## Mean nearest-neighbour distance and band gap of selected sheets that contain selenium

The table lists the mean nearest-neighbour distance and band gap of 15 sheets that contain selenium, calculated at the PBE+D3(BJ) level with VASP 6.6.1.

```
crystal                              form  mean nearest-neighbour distance (Å)  band gap (eV)
HfVTe2Se2                        2 layers                                2.620          0.000
TiVTe2Se2                    single layer                                2.574          0.000
WSeS         turned 180°, S over a hollow                                2.454          1.082
GaInTeSe          turned 180°, Se over In                                2.638          0.209
HfSe2                            5 layers                                2.668          0.344
TiTeSe            turned 180°, Se over Te                                2.609          0.000
InSbTeSe2                    single layer                                2.850          0.655
YTaSe6                       single layer                                2.597          0.000
Pt4Te2Se3S3                  single layer                                2.489          0.165
Pt2SnSe6                     single layer                                2.538          1.008
TaSe2                            5 layers                                2.597          0.000
Sb2TeSe2          turned 180°, Se over Sb                                2.906          0.394
GaIn2Se4                         2 layers                                2.584          0.000
BiSbSe3                          3 layers                                2.863          0.260
Bi2TeSe2                         3 layers                                2.946          0.650
```

No consistent trend connects the mean nearest-neighbour distance with the band gap in the present data.